Take 15 crystals of space group P-4m2. Their density, transverse speed of sound, elastic constant C12 and elastic constant C44, as listed below, were obtained from PET-OMAD-S calculations in UPET.

```
crystal     density (g/cm³)  transverse speed of sound (km/s)  C12 (GPa)  C44 (GPa)
SnPbC2                8.531                             2.762       39.6      86.02
Cd2TeSe               5.758                             1.540       27.2      18.96
Hf3WO8               11.138                             2.929      221.2      51.30
Zn2TeSe               5.572                             2.136       24.3      33.28
GaIn3As2P2            5.119                             2.395       28.1      39.16
Li3MgCd4              5.584                             1.938        3.1      44.94
Na2InAgP2             4.354                             2.049       19.8      17.21
MgCd3Te4              5.319                             1.519       23.6      17.26
SiGe2Pb               6.092                             2.004       35.9      31.85
HgZnTe2               6.944                             1.541       24.2      23.90
Na2InCuP2             4.055                             2.309       32.9      21.12
SnC3                  6.326                             4.345       70.1     154.14
Li3MgAl4              1.904                             3.067       12.6      25.25
Ga2AsP                4.766                             2.928       27.6      53.42
Hg2TeSe               7.956                             1.252       26.6      16.87
```

Put the elastic constant C44 next to the transverse speed of sound. Where the elastic constant C44 is higher, the transverse speed of sound is mostly higher as well. Li3MgCd4 and Na2InCuP2 break the pattern. The elastic constant C44 of Li3MgCd4 is higher: 44.94 GPa against 21.12 GPa. But its transverse speed of sound is lower: 1.938 km/s against 2.309 km/s.